Density, lattice parameter c and mean nearest-neighbour distance: calculated values for crystals with the hcp structure

The table lists the density, lattice parameter c and mean nearest-neighbour distance of 8 crystals with the hcp structure, calculated with LAK in VASP 6.6.1.

\begin{tabular}{lrrr}
\hline
crystal & density (g/cm³) & c (Å) & mean nearest-neighbour distance (Å) \\
\hline
Ru & 11.9 & 4.32 & 2.6766 \\
Os & 22.1 & 4.34 & 2.6899 \\
Ir & 21.7 & 4.46 & 2.7414 \\
Al & 2.8 & 4.62 & 2.8185 \\
Zn & 7.2 & 4.86 & 2.6835 \\
Li & 0.5 & 5.06 & 3.0941 \\
Mo & 9.5 & 5.07 & 2.7633 \\
Mg & 1.8 & 5.13 & 3.1495 \\
\hline
\end{tabular}

As a rule, a larger mean nearest-neighbour distance goes with a larger lattice parameter c, though not in every case. Compare Ir (mean nearest-neighbour distance 2.7414 Å, lattice parameter c 4.46 Å) with Zn (mean nearest-neighbour distance 2.6835 Å, lattice parameter c 4.86 Å). The mean nearest-neighbour distance is larger for Ir, but the lattice parameter c is smaller, contrary to the tendency. No crystal in the table exceeds the mean nearest-neighbour distance of Mg, which is 3.1495 Å, and none falls below that of Ru, which is 2.6766 Å.